We calculated the density of states near the Fermi level, mean nearest-neighbour distance, Debye temperature and band gap of 6 crystals that contain scandium with LDA, using SIESTA, and collected the results in the table.

```
crystal	structure	DOS within 0.2 eV of the Fermi level (states/eV per atom)	mean nearest-neighbour distance (Å)	elastic Debye temperature (K)	band gap (eV)
ScN	rock salt	0.03	2.2166	935	0.000
Sc2CN	R-3m	0.50	2.2412	736	0.000
LiSc2Co	Heusler	0.63	2.7044	363	0.000
ScIr3	Cu3Au type	0.97	2.7334	372	0.000
ScAl3	Cu3Au type	0.30	2.8511	637	0.000
Sc3Hf	P-6m2	1.72	3.0731	307	0.000
```

The highest Debye temperature in the table belongs to ScN (935 K), the lowest to Sc3Hf (307 K). There is a clear tendency in the table. Crystals whose density of states near the Fermi level is higher usually have a Debye temperature that is lower. An exception is Sc2CN: its density of states near the Fermi level is higher than that of ScAl3 (0.50 states/eV per atom against 0.30 states/eV per atom), yet its Debye temperature is higher (736 K against 637 K).